# The formation energy and band gap of crystals of space group I-4m2 from calculation

I calculated the formation energy and band gap of 11 crystals of space group I-4m2 with LAK, using VASP 6.6.1, and collect the results in the table below.

| crystal | formation energy (eV/atom) | band gap (eV) |
|---|---|---|
| ScNbSi2O8 | -3.21 | 3.30 |
| Mg2ZnTe3 | -0.84 | 2.43 |
| MnPdSb | -0.40 | 0.00 |
| HfTiSi2O8 | -3.32 | 2.96 |
| MnAuSb | -0.18 | 0.00 |
| SiSn | 0.70 | 0.00 |
| Mg5Te3Se2 | -1.13 | 2.86 |
| Ga5AsP4 | -0.56 | 2.11 |
| AlSb2As3 | 0.08 | 0.00 |
| Al5AsP4 | -0.72 | 2.27 |
| Al5As4P | -0.62 | 2.18 |

As a rule, though not without exception, a crystal with a larger band gap has a lower formation energy here. This does not hold for ScNbSi2O8 and HfTiSi2O8. Although ScNbSi2O8 has the larger band gap (3.30 eV against 2.96 eV), its formation energy (-3.21 eV/atom) is higher than that of HfTiSi2O8 (-3.32 eV/atom).